Crystals that contain iron compared by maximum atomic spin moment, density of states near the Fermi level and degree of spin polarisation near the Fermi level

Values for maximum atomic spin moment, density of states near the Fermi level and degree of spin polarisation near the Fermi level of 10 crystals that contain iron come from r2SCAN calculations run in the unnamed plane-wave code. Geometries come from an earlier relaxation with LDA. The mean atomic mass is not a computed result, it follows from the formula.

| crystal | max. spin moment of an atom (μB) | DOS within 0.2 eV of the Fermi level (states/eV per atom) | degree of spin polarisation (%) | mean atomic mass (u) |
|---|---|---|---|---|
| FePt (CsCl type) | 3.2 | 1.0 | 73.57 | 125.46 |
| FeCo2Pt (C2/m) | 2.9 | 0.8 | 67.75 | 92.20 |
| Fe3NiPdPt (P3m1) | 3.1 | 0.6 | 59.83 | 87.95 |
| Fe3CoNiPt (P3m1) | 2.9 | 0.6 | 58.30 | 80.04 |
| FeCo5Pd2 (P3m1) | 2.9 | 0.8 | 66.45 | 70.42 |
| BiFeO3 (R3c) | 3.4 | 0.4 | 45.55 | 62.56 |
| Fe2Co3Ni3 (P-4m2) | 2.9 | 0.6 | 58.68 | 58.07 |
| FeNi (CsCl type) | 3.0 | 1.2 | 78.32 | 57.27 |
| Mn2FeCo (Pmmm) | 2.8 | 0.5 | 62.51 | 56.16 |
| Fe2SeO (I-4m2) | 3.1 | 0.6 | 45.05 | 51.66 |

- FeNi tops the table in density of states near the Fermi level with 1.2 states/eV per atom, while BiFeO3 sits at the bottom with 0.4 states/eV per atom.
- Crystals with a higher degree of spin polarisation near the Fermi level mostly have a higher density of states near the Fermi level too.
- An exception: Mn2FeCo has a higher degree of spin polarisation near the Fermi level than Fe3CoNiPt (62.51 %, 58.30 %), and still its density of states near the Fermi level is lower (0.5 states/eV per atom, 0.6 states/eV per atom).